The table lists the work function, surface energy and density of states near the Fermi level of 12 films that contain nickel, calculated with LDA in CP2K 2026.2.

```
crystal	crystal structure	film	work function (eV)	surface energy (J/m²)	DOS within 0.2 eV of the Fermi level (states/eV per atom)
NiTe(11-20)	NiAs type	6.0 Å	4.8	0.77	0.750
NiCuSb2(10-10)	P-3m1	3.5 Å	4.9	0.80	0.507
In2Ni3Bi2(001)	C2/m	15.4 Å	4.5	0.95	0.593
NiSb2(010)	Pnnm	12.6 Å	4.7	1.06	0.523
La2Ni2I(11-20)	P-6m2	8.1 Å	3.3	1.14	1.099
NiSi(001)	P2_13	8.9 Å	4.9	1.16	0.295
TiCoNiSi6(100)	I4mm	7.2 Å	4.9	1.76	0.412
CoNiSi4(100)	Pmmn	3.8 Å	4.8	1.88	0.439
NiGe(100)	Pnma	10.6 Å	4.6	2.26	0.424
Co2NiSi6(10-10)	P-3m1	13.0 Å	5.0	2.27	0.370
TiCoNi2Si2(010)	Pmc2_1	6.8 Å	4.2	2.70	0.830
Ni2B(100)	I4/mcm	7.4 Å	4.5	3.39	0.682
```

No crystal in the table exceeds the surface energy of Ni2B(100) (3.39 J/m²), and none falls below that of NiTe(11-20) (0.77 J/m²). No clear relation between work function and surface energy is apparent in this table.